### Results for crystals that contain lead: minimum direct gaps

For 9 crystals that contain lead, the minimum direct gaps were calculated with G0W0@PBEsol. The calculations were performed with VASP, and the results are collected in the table. Prior to these calculations, all structures had been relaxed with r2SCAN. The mean atomic mass is given for reference and is derived from the chemical formula alone.

| crystal | mean atomic mass (u) | minimum direct gap (eV) |
|---|---|---|
| PbTe (rock salt) | 167.4 | 1.13 |
| HfTiPb2O6 (P4/mmm) | 73.7 | 2.95 |
| Ca2Pb (antifluorite) | 95.8 | 1.25 |
| PbS (rock salt) | 119.6 | 0.75 |
| MgPbS2 (P3m1) | 73.9 | 2.40 |
| PbSe (rock salt) | 143.1 | 0.72 |
| HfTiPb2O6 (I4mm) | 73.7 | 4.07 |
| ZrTiPb2O6 (Fm-3m) | 64.9 | 2.76 |
| Si9Pb (I-4) | 46.0 | 1.46 |

Where the minimum direct gap is larger, the mean atomic mass is mostly lower. This trend is not followed by HfTiPb2O6 (P4/mmm) and Si9Pb. For HfTiPb2O6 (P4/mmm), the minimum direct gap is 2.95 eV and the mean atomic mass is 73.7 u, while for Si9Pb they are 1.46 eV and 46.0 u. Thus the minimum direct gap of HfTiPb2O6 (P4/mmm) is larger, but its mean atomic mass is higher. Among the crystals in the table, 3 contain oxygen. Their mean minimum direct gap is 3.26 eV, while that of the others is 1.28 eV.